**Distance to the site's neighbours and change in volume per atom across a set of point defects in crystals that contain silicon**

We take 14 point defects in crystals that contain silicon and compare their distance to the site's neighbours and change in volume per atom, calculated with SevenNet-0+D3(BJ) using SevenNet 0.13.0.

| crystal | crystal structure | defect | mean distance to neighbours (Å) | change in volume (%) |
|---|---|---|---|---|
| Mg2Si2AsP3 | C2 | Te-doped, cell of 32 atoms | 2.694 | 2.11 |
| MoSi2 | P6_222 | Re-doped, cell of 27 atoms | 2.583 | -0.15 |
| SiSn | wurtzite | Co-doped, cell of 36 atoms | 2.459 | -0.80 |
| ZnSiAs2 | I-42d | 12.5% Ga | 2.436 | 0.55 |
| Si7SnC8 | Cm | P-doped, cell of 32 atoms | 2.199 | 3.47 |
| TiSiC2 | P6_3mc | Hf-doped, cell of 32 atoms | 2.119 | 1.24 |
| SiGe3O8 | Cmmm | In-doped, cell of 24 atoms | 2.102 | 6.00 |
| Si5SnC6 | R3 | 20% Sb | 2.097 | 8.95 |
| Al2SiO5 | Pnnm | Sn-doped, cell of 32 atoms | 2.036 | 4.78 |
| Si3Ge2C3 | Cmm2 | 8.33% P | 1.937 | -0.33 |
| SiO2 | rutile | 6.25% Se | 1.931 | 2.77 |
| MgZnSiO4 | I2_12_12_1 | Ga-doped, cell of 28 atoms | 1.920 | 0.79 |
| Al2Ga2SiO8 | Cm | 12.5% N | 1.902 | 2.00 |
| Si5GeN8 | Pm | O-doped, cell of 28 atoms | 1.816 | 0.14 |

There is no clear pattern between change in volume per atom and distance to the site's neighbours across these crystals. The mean distance to the site's neighbours is 1.978 Å for the 5 crystals that contain oxygen and 2.260 Å for all the others.